The table lists the density of states near the Fermi level and Fermi velocity of 7 crystals that contain copper, calculated with HSE06 in the unnamed code. These calculations use structures that had already been relaxed with PBEsol. The mean atomic mass is simply worked out from the formula, not obtained from the calculations.

| crystal | structure | DOS within 0.2 eV of the Fermi level (states/eV per atom) | mean Fermi velocity (×10⁵ m/s) | mean atomic mass (u) |
|---|---|---|---|---|
| Cu2Ag | Immm | 0.221 | 12.7 | 78.32 |
| AlCu2Ag | P4mm | 0.218 | 12.3 | 65.49 |
| Cu3Au | Pmm2 | 0.210 | 11.6 | 96.90 |
| Cu2AuSn | P3m1 | 0.284 | 10.5 | 110.69 |
| Cu2Ru | Immm | 0.595 | 5.6 | 76.05 |
| Cu2Rh | Immm | 0.640 | 4.5 | 76.67 |
| CuO | P4_2/mmc | 0.366 | 4.1 | 39.77 |

There is a general trend in the table. When the density of states near the Fermi level is higher, the Fermi velocity is in most cases lower. Compare Cu2Ag with Cu3Au: the density of states near the Fermi level is higher for Cu2Ag (0.221 states/eV per atom) than for Cu3Au (0.210 states/eV per atom), while the Fermi velocity of Cu2Ag (12.7 ×10⁵ m/s) is higher than that of Cu3Au (11.6 ×10⁵ m/s). This is an exception to the tendency. With 12.7 ×10⁵ m/s, the Fermi velocity of Cu2Ag is the highest in the table. The Fermi velocity of CuO, 4.1 ×10⁵ m/s, is the lowest.